# Tabulated Young's modulus, bulk modulus and formation energy for crystals that contain arsenic

The following table gives the calculated Young's modulus, bulk modulus and formation energy of 11 crystals that contain arsenic. The calculations were carried out with PET-OMAD-S in UPET. The mean atomic mass given in the table is not a result of the calculations but follows directly from the formula.

```
crystal	structure	Young's modulus (GPa)	bulk modulus (GPa)	mean atomic mass (u)	formation energy (eV/atom)
Mo6SnAs	Pm-3	296.3	230.0	96.17	-0.020
Ag6AsP	P4/mmm	80.5	110.2	94.14	0.124
Ga6AsP5	C222	109.4	75.3	54.01	-0.385
Ga2AsP	I-42d	104.1	71.0	61.34	-0.356
AlGa3InAs5	Cm	83.6	61.1	72.56	-0.302
AlIn4SbAs4	I-4	64.4	52.7	90.77	-0.206
Al3Ga2Sb4As	Cm	73.6	52.1	78.24	-0.156
Ga4Sb3As	P-43m	74.7	52.0	89.89	-0.157
Al2Ga3Sb4As	Imm2	71.7	52.0	82.51	-0.154
Al2GaInSb3As	Pm	63.0	49.8	84.84	-0.138
AlIn3Sb2As2	Pm	60.7	49.5	95.60	-0.151
```

The highest Young's modulus in the table is found for Mo6SnAs (296.3 GPa), and the lowest Young's modulus for AlIn3Sb2As2 (60.7 GPa). The Young's modulus and the bulk modulus are broadly related in the same sense, a higher Young's modulus usually going with a higher bulk modulus.

An exception is provided by Ga4Sb3As and AlIn4SbAs4. The Young's modulus is higher for Ga4Sb3As, at 74.7 GPa compared with 64.4 GPa, yet the bulk modulus of Ga4Sb3As is lower, at 52.0 GPa compared with 52.7 GPa. A mean Young's modulus of 68.0 GPa is obtained for the 6 crystals that contain antimony, as compared with 134.8 GPa for the others. Whether each of these crystals can actually be made is not established by such calculations. Some are known only as computed structures.